The table lists mean nearest-neighbour distance and density for 16 crystals that contain boron, calculated with SevenNet-0 in SevenNet. Unlike the other columns, the mean atomic mass is fixed by the formula alone.

```
crystal	mean nearest-neighbour distance (Å)	mean atomic mass (u)	density (g/cm³)
CeB6 (Pm-3m)	1.83	29.3	4.87
WB2 (R-3m)	1.94	68.5	12.26
Cr2WB3 (Amm2)	2.01	53.4	9.67
Ti3AlB (Pm-3m)	2.30	36.3	3.95
Sc2Al5BN8 (P3m1)	1.87	21.7	3.28
WB (I4_1/amd)	2.11	97.3	15.31
Al2InBSb2P2 (Pmm2)	2.32	60.6	4.37
Ni3B (R-3c)	1.92	46.7	7.77
AlB3As2N2 (P3m1)	1.83	29.7	4.43
InBO3 (R-3c)	1.55	34.7	5.29
ScGa2BN4 (Pm)	1.78	31.4	4.83
Y2GaBN4 (Pm)	1.83	39.3	5.34
Fe6SiGeB (P-6)	2.24	49.6	7.56
Fe3B (Pnma)	2.08	44.6	7.54
MgTiB4 (Pmmm)	1.97	19.2	3.59
Co2B (I4/mcm)	2.13	42.9	8.20
```

The density ranges from 3.28 g/cm³ for Sc2Al5BN8 to 15.31 g/cm³ for WB. In this table, a higher density usually comes with a higher mean atomic mass. The tendency fails for Y2GaBN4 compared with Al2InBSb2P2. Its density is higher (5.34 g/cm³ against 4.37 g/cm³), but its mean atomic mass is lower (39.3 u against 60.6 u). More volume per atom makes Al2InBSb2P2 less dense than Y2GaBN4 even though its atoms are heavier. The volumes per atom are 23.06 Å³ and 12.22 Å³. CeB6 is another exception: its density is higher than that of Ti3AlB (4.87 g/cm³ against 3.95 g/cm³), yet its mean atomic mass, 29.3 u, is lower than the 36.3 u of Ti3AlB. Density is mean atomic mass divided by volume per atom. For Ti3AlB the heavier atoms are outweighed by a larger volume, 15.27 Å³ compared with 9.98 Å³ for CeB6, so Ti3AlB is less dense. Averaged over the 3 crystals that contain tungsten, the density is 12.41 g/cm³, against 5.46 g/cm³ for the rest.